None of the numbers below were measured. The densities of states near the Fermi level of these 7 crystals that contain molybdenum were calculated with rSCAN in VASP. For the geometry, an earlier relaxation with r2SCAN+rVV10 was used. The average atomic mass comes from the chemical formula rather than from the calculations.

| crystal | DOS within 0.2 eV of the Fermi level (states/eV per atom) | mean atomic mass (u) |
|---|---|---|
| PtMoTe4 (P2/m) | 0.61 | 133.57 |
| MoSnS4 (P3m1) | 0.23 | 57.15 |
| HfMoTeSe3 (P3m1) | 0.28 | 106.49 |
| MoSnTe4 (P3m1) | 0.56 | 120.84 |
| PdMoTe4 (P2/m) | 0.69 | 118.80 |
| MoSnSe4 (P3m1) | 0.25 | 88.42 |
| MoSnTe4 (P2/m) | 0.61 | 120.84 |

A higher mean atomic mass mostly comes with a higher density of states near the Fermi level. The trend does not hold for PtMoTe4 and PdMoTe4. With 133.57 u against 118.80 u, PtMoTe4 is the one whose mean atomic mass is higher, but its density of states near the Fermi level is lower (0.61 states/eV per atom against 0.69 states/eV per atom).